### Crystals that contain nickel: net spin moments per atom

For 21 crystals that contain nickel, the net spin moments per atom were calculated in SIESTA with LDA. The results are tabulated here. Before these calculations, each structure was relaxed with PBEsol. The mean atomic mass is not a calculated result. It follows from the formula.

\begin{tabular}{lrrr}
\hline
crystal & structure & mean atomic mass (u) & net moment per atom (μB) \\
\hline
Sr2NiWO6 & P4/mcc & 51.4 & 0.103 \\
Fe3Co4Ni5 & Pmm2 & 58.1 & 1.405 \\
CoNiSi2 & Pmm2 & 43.4 & 0.000 \\
Co3Ni4Sn4 & P3m1 & 80.6 & 0.001 \\
Ni5Pd2 & C2/m & 72.3 & 0.571 \\
ZrTl2NiTe4 & I-42m & 133.6 & 0.057 \\
MnFe2Ni9 & Cmmm & 57.9 & 1.185 \\
MnFe2Ni5Pd4 & Pmm2 & 73.8 & 1.170 \\
Al8Co3Ni2Cu3 & Pmm2 & 43.8 & 0.033 \\
MnFe2Ni3 & P2/m & 57.1 & 1.375 \\
MnFe3CoNi3 & Amm2 & 57.2 & 1.881 \\
Ni3Pd & Pmmn & 70.6 & 0.562 \\
Al2Co2NiPt & P-4m2 & 70.9 & 0.560 \\
MnNi2Si & P4\_2/mmc & 50.1 & 0.897 \\
TiNiO3 & R-3 & 30.9 & 0.400 \\
FeCoNiCu & Pmn2\_1 & 59.3 & 1.155 \\
FeNiB2 & Imma & 34.0 & 0.174 \\
FeNi4Pd & P-3m1 & 66.2 & 0.882 \\
Ba2NiWO6 & Fm-3m & 61.3 & 0.200 \\
CdNi2O4 & spinel & 42.0 & 0.258 \\
Ba2Zr2Ni3O8 & I4/mmm & 50.7 & 0.004 \\
\hline
\end{tabular}

No clear relation between the net spin moment per atom and the mean atomic mass is seen in this table. Of the listed crystals, 5 contain manganese. Their mean net spin moment per atom is 1.302 μB, against 0.398 μB for the remainder. Range of the net spin moment per atom: from 0.000 μB for CoNiSi2 to 1.881 μB for MnFe3CoNi3.